For 11 crystals that contain nitrogen, the table shows the mean nearest-neighbour distance, band gap and density. These were obtained from PBE+D3 calculations in Quantum ESPRESSO.

| crystal | structure | mean nearest-neighbour distance (Å) | band gap (eV) | density (g/cm³) |
|---|---|---|---|---|
| GaBSbN | P-6m2 | 2.02 | 0.0 | 4.9 |
| InN | rock salt | 2.33 | 0.0 | 8.4 |
| InN | wurtzite | 2.17 | 0.0 | 6.8 |
| GaN | rock salt | 2.12 | 0.5 | 7.3 |
| Ca3AsN | Pm-3m | 2.55 | 0.7 | 3.3 |
| InBN2 | P-4m2 | 1.78 | 0.7 | 6.4 |
| GaBPN | P-6m2 | 1.85 | 0.8 | 3.3 |
| Al3GaIn2N6 | P31m | 1.94 | 1.5 | 5.2 |
| AlB3N4 | Pmm2 | 1.50 | 2.6 | 2.3 |
| GaAlN2 | P-4m2 | 1.91 | 2.8 | 4.7 |
| AlN | wurtzite | 1.90 | 4.1 | 3.2 |

The 4 crystals that contain aluminium have a mean band gap of 2.8 eV. For the others, the mean is 0.4 eV. The table shows an inverse link. A larger band gap mostly comes with a lower density. Al3GaIn2N6 does not fit the pattern when set beside Ca3AsN. Its band gap is larger (1.5 eV against 0.7 eV). Its density is higher (5.2 g/cm³ against 3.3 g/cm³).